Calculated maximum atomic spin moment, density of states near the Fermi level and degree of spin polarisation near the Fermi level of crystals that contain cobalt

The table lists the maximum atomic spin moment, density of states near the Fermi level and degree of spin polarisation near the Fermi level of 13 crystals that contain cobalt, as calculated with revPBE in FLEUR. The calculations were performed on structures previously relaxed at the PBE level. Mean atomic masses are obtained from the formulas alone and were not calculated.

| crystal | max. spin moment of an atom (μB) | DOS within 0.2 eV of the Fermi level (states/eV per atom) | mean atomic mass (u) | degree of spin polarisation (%) |
|---|---|---|---|---|
| Al4CoNi2Ru (R-3m) | 0.774 | 0.5 | 48 | 12.7 |
| Co2NiIr (Pmmm) | 1.634 | 1.5 | 92 | 29.7 |
| InCoNi (P6_3/mmc) | 0.915 | 1.3 | 77 | 49.1 |
| TiCo (CsCl type) | 0.988 | 0.8 | 53 | 50.8 |
| ScCo2 (cubic Laves) | 1.178 | 1.1 | 54 | 53.6 |
| Co5Pd3 (P-6m2) | 1.923 | 1.1 | 77 | 57.1 |
| CoSi (CsCl type) | 0.648 | 0.8 | 44 | 58.3 |
| CoRuH3 (Cmcm) | 1.482 | 0.7 | 33 | 63.1 |
| CoNiPt2 (Cmmm) | 2.000 | 1.3 | 127 | 64.5 |
| FeCoNi2 (F-43m) | 2.772 | 1.1 | 58 | 71.0 |
| Fe3Co (Cu3Au type) | 2.651 | 1.3 | 57 | 71.3 |
| Fe3Co2Ni (Cmmm) | 2.816 | 1.0 | 57 | 72.2 |
| MnCo (CsCl type) | 2.823 | 0.9 | 57 | 84.4 |

Among the crystals listed, MnCo has the largest maximum atomic spin moment, at 2.823 μB, and CoSi the smallest, at 0.648 μB. Where the maximum atomic spin moment is larger, the degree of spin polarisation near the Fermi level is, as a rule, higher too. This tendency is not followed by Co2NiIr and CoSi. Although Co2NiIr has the larger maximum atomic spin moment (1.634 μB against 0.648 μB), its degree of spin polarisation near the Fermi level is lower (29.7 % against 58.3 %). Averaged over the 3 crystals that contain iron, the maximum atomic spin moment is 2.746 μB. For the other crystals the average is 1.436 μB.